**Density and transverse speed of sound across crystals that contain tellurium, computed values**

This report covers 10 crystals that contain tellurium. Their density and transverse speed of sound were obtained from MACE-MPA-0 calculations carried out with MACE 0.3.16.

| crystal | structure | density (g/cm³) | transverse speed of sound (km/s) |
|---|---|---|---|
| Zn2Hg3Te5 | Imm2 | 6.703 | 1.545 |
| LiInTe2 | Fd-3m | 5.683 | 1.736 |
| SnTe | rock salt | 6.250 | 1.822 |
| ZnCd2Hg3Te6 | P1 | 6.446 | 1.464 |
| Mg4TeS3 | P3m1 | 2.571 | 2.438 |
| CdHg3Te3S | Pmm2 | 6.817 | 1.408 |
| SrCa2Te3 | C2/m | 4.415 | 2.259 |
| Mg6TeS5 | P3m1 | 2.406 | 2.526 |
| MnZnCd2Te4 | Cm | 5.211 | 1.627 |
| B2TeC | I-42d | 5.630 | 4.353 |

Most crystals with a higher density show a lower transverse speed of sound, but this holds as a tendency rather than a rule. An example that breaks the trend is SnTe, which has a higher density than MnZnCd2Te4 (6.250 g/cm³ and 5.211 g/cm³) but a transverse speed of sound that is higher (1.822 km/s and 1.627 km/s).